# Effective hole mass, effective electron mass and mean nearest-neighbour distance across crystals with the half-Heusler structure

Each row holds one of 10 crystals with the half-Heusler structure, with its effective hole mass, effective electron mass and mean nearest-neighbour distance as calculated by LDA in GPAW.

| crystal | hole mass (mₑ) | electron mass (mₑ) | mean nearest-neighbour distance (Å) |
|---|---|---|---|
| ScPtSb | 0.247 | 1.1 | 2.7075 |
| ZrIrSb | 0.367 | 0.4 | 2.7001 |
| HfPtSn | 0.413 | 0.7 | 2.7085 |
| HfPdSn | 0.511 | 0.5 | 2.6950 |
| HfNiSn | 0.558 | 0.5 | 2.5877 |
| ZrPdSn | 0.576 | 0.5 | 2.7067 |
| TiPtGe | 0.658 | 0.5 | 2.5428 |
| TiRhSb | 0.694 | 0.6 | 2.6076 |
| TaFeSb | 0.904 | 0.3 | 2.5256 |
| TiCoP | 1.368 | 0.6 | 2.3179 |

In most cases, a crystal whose effective hole mass is larger has a smaller mean nearest-neighbour distance. ZrPdSn and HfPdSn run against this tendency: ZrPdSn has the larger effective hole mass (0.576 mₑ against 0.511 mₑ), yet its mean nearest-neighbour distance is larger (2.7067 Å against 2.6950 Å). At 2.7085 Å, the mean nearest-neighbour distance of HfPtSn is the largest in the table. TiCoP sits at the other end with 2.3179 Å. The series HfNiSn 2.5877 Å, HfPdSn 2.6950 Å, HfPtSn 2.7085 Å replaces one element by the next one down its group, and the mean nearest-neighbour distance grows at every step.